The table lists 15 point defects in crystals that contain sulfur with their change in volume per atom and substitution energy, all calculated with LDA in CP2K.

```json
[
  {"crystal": "TiMoSeS3", "crystal structure": "P3m1", "defect": "Cl-doped, cell of 24 atoms", "change in volume (%)": 0.89, "substitution energy (eV)": -0.910},
  {"crystal": "TiSnS4", "crystal structure": "P-3m1", "defect": "Br-doped, −1.2% biaxial strain in the (0001) plane, cell of 24 atoms", "change in volume (%)": 1.46, "substitution energy (eV)": -0.574},
  {"crystal": "TeS3", "crystal structure": "Im-3m", "defect": "P-doped, cell of 32 atoms", "change in volume (%)": -2.38, "substitution energy (eV)": -0.451},
  {"crystal": "Ge4SnTe4S", "crystal structure": "R3m", "defect": "Se-doped, cell of 30 atoms", "change in volume (%)": -1.04, "substitution energy (eV)": -0.218},
  {"crystal": "CdZnS2", "crystal structure": "P-4m2", "defect": "Al-doped, cell of 32 atoms", "change in volume (%)": -0.22, "substitution energy (eV)": -0.082},
  {"crystal": "Cu3TeS3Cl", "crystal structure": "R3m", "defect": "Br-doped, cell of 32 atoms", "change in volume (%)": 0.72, "substitution energy (eV)": 0.301},
  {"crystal": "Mo2TeSeS2", "crystal structure": "P3m1", "defect": "N-doped, cell of 36 atoms", "change in volume (%)": -0.99, "substitution energy (eV)": 0.781},
  {"crystal": "Zn6TeSe3S2", "crystal structure": "Pm", "defect": "Cl-doped, cell of 24 atoms", "change in volume (%)": 1.33, "substitution energy (eV)": 0.915},
  {"crystal": "TiSn2Se5S", "crystal structure": "P3m1", "defect": "Sb-doped, cell of 36 atoms", "change in volume (%)": 0.66, "substitution energy (eV)": 1.400},
  {"crystal": "Pb4Se3S", "crystal structure": "R-3m", "defect": "Sb-doped, cell of 32 atoms", "change in volume (%)": 0.28, "substitution energy (eV)": 1.573},
  {"crystal": "Sn2TeS3", "crystal structure": "R-3m", "defect": "P-doped, cell of 24 atoms", "change in volume (%)": 0.78, "substitution energy (eV)": 1.730},
  {"crystal": "TiMoS4", "crystal structure": "P-6m2", "defect": "P-doped, cell of 24 atoms", "change in volume (%)": -0.69, "substitution energy (eV)": 1.800},
  {"crystal": "ZrSnSe3S", "crystal structure": "P3m1", "defect": "P-doped, cell of 24 atoms", "change in volume (%)": -2.05, "substitution energy (eV)": 2.341},
  {"crystal": "GaS", "crystal structure": "R-3m", "defect": "Bi-doped, cell of 52 atoms", "change in volume (%)": 1.81, "substitution energy (eV)": 2.836},
  {"crystal": "TiS2", "crystal structure": "CdI2 type", "defect": "Bi-doped, +1% biaxial strain in the (0001) plane, cell of 27 atoms", "change in volume (%)": 0.41, "substitution energy (eV)": 4.640}
]
```

There is no clear connection here between the change in volume per atom and the substitution energy. The substitution energy ranges from −0.910 eV for Cl-doped TiMoSeS3 up to 4.640 eV for Bi-doped TiS2. Defect energies are given for neutral defects, with atoms exchanged with the pure elements.